### Calculated density and lattice parameter a of crystals with the rock-salt structure

I've put the density and lattice parameter a of 11 crystals with the rock-salt structure into the table below. The figures come from PBE calculations run in VASP. Just to be clear, the mean atomic masses are not computed results but are simply derived from the formulae.

\begin{tabular}{lrrr}
\hline
crystal & density (g/cm³) & a (Å) & mean atomic mass (u) \\
\hline
BeS & 2.8 & 4.628 & 20.54 \\
BP & 3.4 & 4.317 & 20.89 \\
SiF & 2.5 & 5.022 & 23.54 \\
VBe & 4.3 & 4.536 & 29.98 \\
KNa & 0.9 & 7.812 & 31.04 \\
YS & 4.8 & 5.527 & 60.48 \\
GaAs & 6.1 & 5.404 & 72.32 \\
NaI & 3.6 & 6.531 & 74.95 \\
TmH & 9.9 & 4.847 & 84.97 \\
PtC & 15.4 & 4.470 & 103.55 \\
NdHf & 8.8 & 6.241 & 161.37 \\
\hline
\end{tabular}

Of all the crystals here, PtC has the highest density (15.4 g/cm³) and KNa the lowest (0.9 g/cm³). There is a general tendency for the mean atomic mass to be higher where the density is higher.

There are exceptions, such as BP compared with KNa. The density is higher for BP, at 3.4 g/cm³ rather than 0.9 g/cm³, and yet the mean atomic mass is lower, at 20.89 u rather than 31.04 u. The heavier atoms in KNa are outweighed by the room they take up. The volume per atom is 59.6 Å³, against 10.1 Å³ for BP, which is why KNa ends up the less dense.